The values of Poisson's ratio, elastic constant C12, minimum optical phonon frequency and shear modulus shown here for 17 crystals of space group P4/nmm were obtained from calculations with r2SCAN, run in the unnamed plane-wave code.

| crystal | Poisson's ratio | C12 (GPa) | min. optical phonon at Γ (cm⁻¹) | shear modulus (GPa) |
|---|---|---|---|---|
| NaAgTe | 0.31 | 10 | 30 | 13 |
| KLaHfO4 | 0.30 | 35 | 45 | 45 |
| ThSb2 | 0.31 | 67 | 48 | 35 |
| ThSbTe | 0.29 | 63 | 55 | 36 |
| NaMgAs | 0.24 | 5 | 81 | 23 |
| YTiSn | 0.27 | 76 | 86 | 43 |
| LaMgBN | 0.25 | 89 | 94 | 57 |
| TaRuGe | 0.34 | 124 | 96 | 71 |
| YTiGa | 0.26 | 73 | 101 | 43 |
| HfTaC2 | 0.19 | 180 | 113 | 223 |
| WSiAs | 0.29 | 154 | 116 | 86 |
| RuSiGe | 0.27 | 128 | 117 | 90 |
| MoSiAs | 0.27 | 144 | 125 | 91 |
| TaNbC2 | 0.23 | 246 | 127 | 218 |
| WSiGe | 0.17 | 116 | 127 | 179 |
| MoSiGe | 0.16 | 111 | 155 | 169 |
| ZrVN | 0.24 | 159 | 174 | 146 |

Crystals with a higher shear modulus tend to have a higher minimum optical phonon frequency as well, though not in every case. The comparison of HfTaC2 with ZrVN runs against the tendency: the shear modulus of HfTaC2 is higher (223 GPa against 146 GPa), whereas its minimum optical phonon frequency is lower (113 cm⁻¹ against 174 cm⁻¹). The comparison of KLaHfO4 with NaMgAs also runs against the tendency. The shear modulus of KLaHfO4 is higher (45 GPa versus 23 GPa), but its minimum optical phonon frequency is lower (45 cm⁻¹ versus 81 cm⁻¹).